I computed the formation energy and lattice parameter a for 7 crystals of space group P-3m1 that contain hydrogen with PBEsol, using SIESTA, and collect the results in the following table. I did not calculate the mean atomic mass. It is fixed by the chemical formula alone.

```
crystal       formation energy (eV/atom)  mean atomic mass (u)   a (Å)
SrGa2H2                           -0.547                 45.82  4.3682
SrMg2FeH8                         -0.529                 16.68  4.4525
Ga2PbH2                            0.138                 69.73  4.4035
SrAl2H2                           -0.403                 28.72  4.5134
Ba2NaLiPd2H6                      -0.565                 43.62  5.8810
BaGa2H2                           -0.589                 55.76  4.4977
SrIn2H2                           -0.389                 63.86  4.7953
```

Knowing the mean atomic mass of a crystal in this table tells me little about its lattice parameter a. I average the lattice parameter a separately: 4.4231 Å for the 3 crystals that contain gallium, and 4.9105 Å for the rest. When I follow one element down its group, the lattice parameter a does not move consistently up or down: SrAl2H2 4.5134 Å, SrGa2H2 4.3682 Å, SrIn2H2 4.7953 Å.